For 9 crystals that contain lutetium, the effective hole mass and band gap were calculated with PBE using CP2K, and the values are given below. Before the values were calculated, the structures were relaxed with LDA. With PBE, band gaps are usually obtained that are smaller than the measured values.

| crystal | structure | hole mass (mₑ) | band gap (eV) |
|---|---|---|---|
| LaLuO3 | P3m1 | 1.14 | 4.2 |
| LuY2ScTa4O16 | C2 | 2.02 | 3.9 |
| LuYAl2O6 | I-42m | 1.00 | 3.8 |
| LaLuAl2O6 | I-42m | 1.04 | 3.8 |
| LuScAl2O6 | I-42m | 1.11 | 3.1 |
| La2LuNbO7 | Ama2 | 1.49 | 2.9 |
| LuHf2NbO8 | Cmm2 | 2.45 | 2.7 |
| LuSc2BiO6 | P4/mmm | 1.87 | 1.3 |
| LuScAlN3 | Imm2 | 0.38 | 0.3 |

For LuHf2NbO8 an effective hole mass of 2.45 mₑ was obtained, the largest in the set, and for LuScAlN3 one of 0.38 mₑ, the smallest. No clear relation between the band gap and the effective hole mass is seen in this table. A mean effective hole mass of 0.88 mₑ is found for the 4 crystals that contain aluminium, compared with 1.79 mₑ for the rest.